Results for crystals that contain oxygen: Young's modulus, elastic constant C33 and density

Each of the 14 crystals that contain oxygen in the table has its Young's modulus, elastic constant C33 and density listed, as calculated with SevenNet-l3i5 in SevenNet.

| crystal | structure | Young's modulus (GPa) | C33 (GPa) | density (g/cm³) |
|---|---|---|---|---|
| HfGeO4 | I4_1md | 247.98 | 439.35 | 7.726 |
| ZrTiO2 | P-6 | 220.14 | 381.06 | 6.154 |
| CoSnO3 | R32 | 121.05 | 198.12 | 6.341 |
| NbGaPb2O6 | P4/mmm | 197.56 | 234.17 | 8.482 |
| Zr2Hf3NO4 | R3m | 143.08 | 329.59 | 10.765 |
| ZnCdSn2O4 | P4/mmm | 80.79 | 193.71 | 6.927 |
| YAlO3 | R32 | 185.62 | 211.89 | 4.662 |
| La2YAlO6 | R-3 | 139.99 | 229.17 | 6.085 |
| SrHf2SnO6 | P4/mmm | 206.28 | 319.43 | 7.705 |
| Mg4SiGeO8 | P3m1 | 152.51 | 314.83 | 3.486 |
| CuO | P6_3mc | 11.90 | 134.54 | 5.650 |
| Ba3CdP2O | P4/mmm | 34.45 | 95.67 | 4.368 |
| Ba4CaO5 | I4/m | 94.73 | 117.51 | 5.416 |
| Mg2TiGeO6 | R3 | 205.80 | 258.08 | 4.262 |

HfGeO4 tops the table in Young's modulus with 247.98 GPa, while CuO comes last with 11.90 GPa. In most pairs, the crystal with the higher Young's modulus also has the higher elastic constant C33. NbGaPb2O6 and Zr2Hf3NO4 go against this. The Young's modulus is 197.56 GPa for NbGaPb2O6 and 143.08 GPa for Zr2Hf3NO4, while the elastic constant C33 is 234.17 GPa for NbGaPb2O6 and 329.59 GPa for Zr2Hf3NO4, so NbGaPb2O6 has the lower elastic constant C33 despite its higher Young's modulus. Of the crystals in the table, 3 contain germanium. Their mean Young's modulus is 202.10 GPa, and that of the others is 130.51 GPa. Keep in mind that these calculations say nothing about whether every crystal here can actually be made. Some exist only on paper.